The table lists substitution energy and distance to the site's neighbours for 15 lead-doped crystals that contain phosphorus, calculated with MACE-MPA-0 in MACE 0.3.16.

| crystal | crystal structure | defect | substitution energy (eV) | mean distance to neighbours (Å) |
|---|---|---|---|---|
| Al3In3AsP5 | P3m1 | Pb-doped, cell of 48 atoms | 1.071 | 2.68 |
| Ga2In3As2P3 | R3m | Pb-doped, cell of 30 atoms | 1.222 | 2.71 |
| Al3AsP2 | Imm2 | Pb-doped, cell of 30 atoms | 2.182 | 2.68 |
| Al3GaAs2P2 | Pm | Pb-doped, cell of 32 atoms | 1.710 | 2.69 |
| AlGaIn4P6 | Cm | Pb-doped, cell of 48 atoms | 1.333 | 2.68 |
| GaIn2P3 | P3m1 | Pb-doped, cell of 24 atoms | 1.334 | 2.67 |
| Al4GaSb4P | R3m | Pb-doped, cell of 40 atoms | 0.706 | 2.88 |
| AlGa3P4 | Amm2 | Pb-doped, cell of 32 atoms | 2.073 | 2.65 |
| Al2Ga3InP6 | Pmm2 | Pb-doped, cell of 24 atoms | 2.347 | 2.67 |
| GaInP2 | R3m | Pb-doped, cell of 32 atoms | 1.365 | 2.67 |
| AlGa2In3As3P3 | Cm | Pb-doped, cell of 48 atoms | 1.049 | 2.80 |
| TaNbMo2P4 | Amm2 | Pb-doped, cell of 24 atoms | 3.961 | 2.67 |
| Al3Ga3AsP5 | Cm | Pb-doped, cell of 24 atoms | 2.240 | 2.64 |
| Cu6As2P3Br3 | R3 | Pb-doped, cell of 28 atoms | -0.395 | 3.12 |
| Al3InP4 | P-4m2 | Pb-doped, cell of 32 atoms | 1.410 | 2.67 |

The substitution energy is highest for Pb-doped TaNbMo2P4 (3.961 eV) and lowest for Pb-doped Cu6As2P3Br3 (-0.395 eV). A higher substitution energy tends to go with a smaller distance to the site's neighbours, with some exceptions.

Pb-doped Al3AsP2 is an exception: its substitution energy is higher than that of Pb-doped GaIn2P3 (2.182 eV against 1.334 eV), yet its distance to the site's neighbours is larger (2.68 Å against 2.67 Å). Likewise, Pb-doped Al2Ga3InP6 has a higher substitution energy than Pb-doped AlGa3P4 (2.347 eV against 2.073 eV), and its distance to the site's neighbours (2.67 Å) is nonetheless larger than that of Pb-doped AlGa3P4 (2.65 Å). Only neutral defects are considered, and atoms are exchanged with the pure elements.